## Computed volume per atom and density across crystals of space group Immm

I run PET-OMAD-S calculations in UPET 0.3.1 for 10 crystals of space group Immm, and the table shows the resulting volume per atom and density. The column with the mean atomic mass needs no calculation beyond the formula.

| crystal | mean atomic mass (u) | volume per atom (Å³) | density (g/cm³) |
|---|---|---|---|
| Pb3Se2S | 135.3 | 27.52 | 8.2 |
| InSb | 118.3 | 26.64 | 7.4 |
| InCd3 | 113.0 | 22.59 | 8.3 |
| CuAg3Sn2 | 104.1 | 18.80 | 9.2 |
| Sn3Se2S | 91.0 | 25.39 | 6.0 |
| HfNb2C3 | 66.7 | 11.38 | 9.7 |
| Zr2HfO6 | 50.8 | 10.73 | 7.9 |
| K2PdS2 | 49.7 | 23.52 | 3.5 |
| Mg2ZnO3 | 27.0 | 9.49 | 4.7 |
| CrB4 | 19.0 | 7.29 | 4.3 |

I see a tendency for the volume per atom to be larger in crystals whose mean atomic mass is higher. InCd3 and Sn3Se2S go against this: InCd3 has the higher mean atomic mass (113.0 u against 91.0 u), yet its volume per atom is smaller, 22.59 Å³ against 25.39 Å³. CrB4 has the smallest volume per atom, 7.29 Å³, and Pb3Se2S the largest, 27.52 Å³.